## Results for point defects in crystals that contain bismuth: defect formation energy, maximum shift of a host atom and outward shift of the neighbours

This table gives the defect formation energy, maximum shift of a host atom and outward shift of the neighbours of 18 point defects in crystals that contain bismuth. The values are results of calculations with PBE+D3(BJ) in VASP.

| crystal | crystal structure | defect | defect formation energy (eV) | max. shift of a host atom (Å) | mean outward shift of neighbours (Å) |
|---|---|---|---|---|---|
| BiSeI | Pnma | I vacancy, cell of 23 atoms | 2.396 | 0.17 | -0.10 |
| Bi2Sb2Te5S | C2/m | S-on-Sb antisite, cell of 30 atoms | 1.215 | 0.48 | 0.13 |
| BiTeCl | P6_3mc | Bi-on-Te antisite, −1% biaxial strain in the (0001) plane, cell of 24 atoms | 1.405 | 0.07 | -0.03 |
| BiSb3Te4Se2 | R3m | Sb-on-Se antisite (6-fold site), cell of 30 atoms | 1.372 | 0.10 | 0.04 |
| PbBi4Te7 | P-3m1 | Pb-on-Bi antisite (site 1 of 2), cell of 36 atoms | 0.279 | 0.05 | 0.05 |
| BiTeI | P3m1 | I-on-Te antisite, cell of 27 atoms | 0.249 | 0.12 | 0.12 |
| PdBi2 | I4/mmm | Bi vacancy, cell of 26 atoms | 0.592 | 0.22 | 0.09 |
| SnBi2Sb2Te7 | P-3m1 | Sn-on-Bi antisite, cell of 36 atoms | 0.095 | 0.05 | -0.02 |
| Bi6TeSe5 | P3m1 | Se-on-Bi antisite (site 1 of 6), cell of 36 atoms | -0.391 | 0.06 | -0.03 |
| BiSbTe2S | R3m | Sb-on-Bi antisite, cell of 35 atoms | 0.272 | 0.08 | -0.05 |
| Bi4Se3 | R-3m | Se vacancy (3-fold site), cell of 27 atoms | 2.021 | 0.18 | -0.18 |
| Bi3SbTe5S | Cm | Bi vacancy (site 3 of 3), cell of 29 atoms | 2.276 | 0.31 | -0.01 |
| Bi2Sb2Te5Se | R3m | Bi vacancy (site 1 of 2), cell of 29 atoms | 2.468 | 0.21 | -0.10 |
| BiSb5Te6Se3 | Cm | Te-on-Sb antisite (site 2 of 5), cell of 30 atoms | 0.903 | 0.14 | 0.02 |
| BiSb3Te4S2 | R3m | Te vacancy (site 4 of 4), cell of 29 atoms | 1.644 | 0.41 | -0.18 |
| Bi3SbTe6 | R3m | Te vacancy (site 5 of 6), cell of 29 atoms | 1.944 | 0.33 | -0.15 |
| BiSb3Te6 | R3m | Te vacancy (site 5 of 6), cell of 29 atoms | 1.589 | 0.15 | -0.15 |
| Bi2Sb2Te3Se3 | R3m | Bi-on-Sb antisite (site 1 of 2), cell of 30 atoms | -0.273 | 0.07 | 0.05 |

A trend is visible. Crystals with a larger maximum shift of a host atom mostly show a higher defect formation energy. Not every pair follows this. The S-on-Sb antisite in Bi2Sb2Te5S has a maximum shift of a host atom of 0.48 Å, and the I vacancy in BiSeI one of 0.17 Å. The defect formation energy of the S-on-Sb antisite in Bi2Sb2Te5S is lower, however, at 1.215 eV compared with 2.396 eV. The mean maximum shift of a host atom is 0.32 Å among the 4 crystals that contain sulfur. It is 0.14 Å among all other entries. The defect energies are for neutral defects. Atoms are taken to be exchanged with the pure elements.